The lattice parameter c and phonon-limited resistivity at 300 K listed here for 12 crystals of space group Immm are calculated values (PBEsol, the unnamed code). The mean atomic mass is not a calculated result but follows from the formula.

```
crystal,mean atomic mass (u),c (Å),resistivity from phonons at 300 K (μΩ cm)
Ti3CN2,31,8.996,13.6
Nb2CoSi2,60,7.734,30.0
PdRh2,104,8.086,9.7
Zr3CN2,52,9.757,12.5
PtRh2,134,8.120,5.8
Hf3CN2,96,9.640,11.1
VMo3,85,8.725,4.7
NiRh2,88,7.794,11.6
Cu2Rh,77,7.833,8.9
Nb2NiSi2,60,7.688,26.3
Rh2Ru,102,8.010,7.5
Ti2VC3,30,8.984,23.5
```

On the whole, the mean atomic mass is lower for crystals whose phonon-limited resistivity at 300 K is higher. An exception: PdRh2 has a higher phonon-limited resistivity at 300 K than VMo3 (9.7 μΩ cm against 4.7 μΩ cm), yet its mean atomic mass is higher (104 u against 85 u). The highest phonon-limited resistivity at 300 K belongs to Nb2CoSi2, at 30.0 μΩ cm, and the lowest phonon-limited resistivity at 300 K to VMo3, at 4.7 μΩ cm. Going down the group in Ti3CN2 13.6 μΩ cm, Zr3CN2 12.5 μΩ cm, Hf3CN2 11.1 μΩ cm, each substitution decreases the phonon-limited resistivity at 300 K. If the table is split, the 5 crystals that contain rhodium come to a mean phonon-limited resistivity at 300 K of 8.7 μΩ cm, the rest to 17.4 μΩ cm.